Below you'll find 8 elemental crystals with their minimum optical phonon frequency and volume per atom. These are calculated values. The method was PW91, run in SIESTA.

| crystal | structure | min. optical phonon at Γ (cm⁻¹) | volume per atom (Å³) |
|---|---|---|---|
| Ru | hcp | 189 | 13.846 |
| Rh | hcp | 151 | 14.190 |
| Ni | hcp | 141 | 10.901 |
| Se | P3_121 | 107 | 27.725 |
| Mg | hcp | 94 | 22.886 |
| Y | hcp | 87 | 32.494 |
| Te | P3_121 | 85 | 34.955 |
| Pd | hcp | 63 | 15.364 |

For minimum optical phonon frequency, Ru is at the top with 189 cm⁻¹. Pd is at the bottom with 63 cm⁻¹. Minimum optical phonon frequency and volume per atom mostly move in opposite directions. Where the minimum optical phonon frequency is higher, the volume per atom is usually smaller. Compare Se with Pd. Se has the higher minimum optical phonon frequency of the two, 107 cm⁻¹ against 63 cm⁻¹. Its volume per atom is still larger, 27.725 Å³ against 15.364 Å³.

Keep in mind that PW91 usually overestimates volumes slightly. That makes the densities slightly too low.